### Band gaps of crystals of space group P-43m that contain oxygen: calculated values

In the table that follows, 9 crystals of space group P-43m that contain oxygen are listed together with their band gaps. These values were not measured but calculated, with HSE06@PBE in GPAW. Relaxation of the crystal structures had been carried out earlier, with PBEsol. The mean atomic mass listed in the table followed from the formula alone, not from the calculations.

| crystal | mean atomic mass (u) | band gap (eV) |
|---|---|---|
| CsRb7O4 | 66 | 2.9 |
| Zr3GeO8 | 40 | 6.1 |
| Na3Li5O4 | 14 | 5.0 |
| CaZn3O4 | 38 | 3.2 |
| Na5Li3O4 | 17 | 4.3 |
| Na7LiO4 | 19 | 3.7 |
| Zn4Se3O | 64 | 1.3 |
| MgZn3O4 | 36 | 3.1 |
| Zn3CdO4 | 47 | 1.9 |

Where the mean atomic mass was higher, the band gap was mostly smaller. One exception was Zr3GeO8: its mean atomic mass was higher than that of Na7LiO4 (40 u against 19 u), yet its band gap, 6.1 eV, was larger than the 3.7 eV of Na7LiO4. The largest band gap in the table was that of Zr3GeO8, 6.1 eV, and the smallest was that of Zn4Se3O, 1.3 eV. Crystals that contain zinc, of which there were 4, had a mean band gap of 2.4 eV, compared with 4.4 eV for all others.